Calculated formation energy, band gap and mean nearest-neighbour distance of crystals of three elements

We calculated the formation energy, band gap and mean nearest-neighbour distance of 9 crystals of three elements with PBEsol. The runs were done in VASP. The table shows the results.

| crystal | structure | formation energy (eV/atom) | band gap (eV) | mean nearest-neighbour distance (Å) |
|---|---|---|---|---|
| Mg2SeS | C2/c | -1.37 | 2.122 | 2.612 |
| Na3SbO3 | I-43m | -1.60 | 3.034 | 2.151 |
| Ta2PtW | Ama2 | -0.29 | 0.000 | 2.605 |
| Mn5FeSn2 | Amm2 | 0.08 | 0.000 | 2.482 |
| CaSnN2 | R-3m | 0.02 | 0.215 | 2.037 |
| Co3Au3Sn2 | Pmm2 | 0.15 | 0.000 | 2.628 |
| PtSnS | P2_13 | -0.64 | 0.660 | 2.494 |
| Al7SbAs6 | I-4m2 | -0.37 | 1.016 | 2.481 |
| Hf7VSi8 | Pmmm | -0.49 | 0.000 | 2.673 |

- Crystals with a higher formation energy mostly have a smaller band gap.
- One exception is CaSnN2. It has a higher formation energy than Hf7VSi8 (0.02 eV/atom against -0.49 eV/atom), but a larger band gap (0.215 eV against 0.000 eV).
- Among the crystals, 4 contain tin. On average, their band gap is 0.219 eV. The remaining crystals average 1.234 eV.